For 6 sheets that contain sulfur, the layer spacing, density of states near the Fermi level and work function given below were computed with Quantum ESPRESSO at the rev-vdW-DF2 level.

| crystal | form | layer spacing (Å) | DOS within 0.2 eV of the Fermi level (states/eV per atom) | work function (eV) |
|---|---|---|---|---|
| ReMoS4 | 2 layers | 6.167 | 0.480 | 4.658 |
| VS2 | 4 layers | 5.765 | 0.722 | 5.725 |
| NbMoS4 | 2 layers | 6.016 | 0.560 | 6.273 |
| TaSnS4 | 2 layers | 5.748 | 0.422 | 5.803 |
| ReWS4 | 2 layers | 6.182 | 0.456 | 4.526 |
| TaS2 | 2 layers | 5.915 | 0.520 | 5.297 |

The data indicate an inverse tendency: where the layer spacing is larger, the work function is mostly smaller. This tendency is not without exceptions. Although NbMoS4 has the larger layer spacing (6.016 Å against 5.765 Å for VS2), its work function of 6.273 eV is larger than that of VS2, 5.725 eV. Among the crystals considered, ReWS4 has the largest layer spacing (6.182 Å), while TaSnS4 has the smallest (5.748 Å).